The following table holds calculated values of the surface energy and mean nearest-neighbour distance for 12 films that contain palladium. The calculations were done with PET-OMat-S in UPET 0.3.1.

<table>
<tr><th>crystal</th><th>crystal structure</th><th>film</th><th>surface energy (J/m²)</th><th>mean nearest-neighbour distance (Å)</th></tr>
<tr><td>Pd2Ir(010)</td><td>Cmmm</td><td>5.8 Å</td><td>2.26</td><td>2.70</td></tr>
<tr><td>LaPd2Ge2(100)</td><td>I4/mmm</td><td>8.7 Å</td><td>1.00</td><td>2.63</td></tr>
<tr><td>Cu3Pd(111)</td><td>Cu3Au type</td><td>8.6 Å</td><td>1.38</td><td>2.59</td></tr>
<tr><td>PdPt3Mo2(110)</td><td>Pmm2</td><td>4.5 Å</td><td>1.77</td><td>2.59</td></tr>
<tr><td>GaPd2(010)</td><td>Pnma</td><td>6.2 Å</td><td>1.32</td><td>2.55</td></tr>
<tr><td>FePd(11-20)</td><td>R-3m</td><td>4.1 Å</td><td>1.73</td><td>2.53</td></tr>
<tr><td>PdGe(001)</td><td>Pnma</td><td>9.5 Å</td><td>0.99</td><td>2.52</td></tr>
<tr><td>Fe3Pd(010)</td><td>Cmmm</td><td>6.3 Å</td><td>1.85</td><td>2.50</td></tr>
<tr><td>CoPd(11-20)</td><td>WC type</td><td>8.0 Å</td><td>1.69</td><td>2.48</td></tr>
<tr><td>CoNiPd2(110)</td><td>Pmmm</td><td>4.3 Å</td><td>1.52</td><td>2.48</td></tr>
<tr><td>Al3NiPd(11-20)</td><td>P3m1</td><td>4.1 Å</td><td>1.39</td><td>2.47</td></tr>
<tr><td>PdPtSi2(010)</td><td>Pmc2_1</td><td>12.0 Å</td><td>1.76</td><td>2.42</td></tr>
</table>

The surface energy ranges from 0.99 J/m² for PdGe(001) to 2.26 J/m² for Pd2Ir(010). Within this table, the surface energy gives no clear indication of the mean nearest-neighbour distance.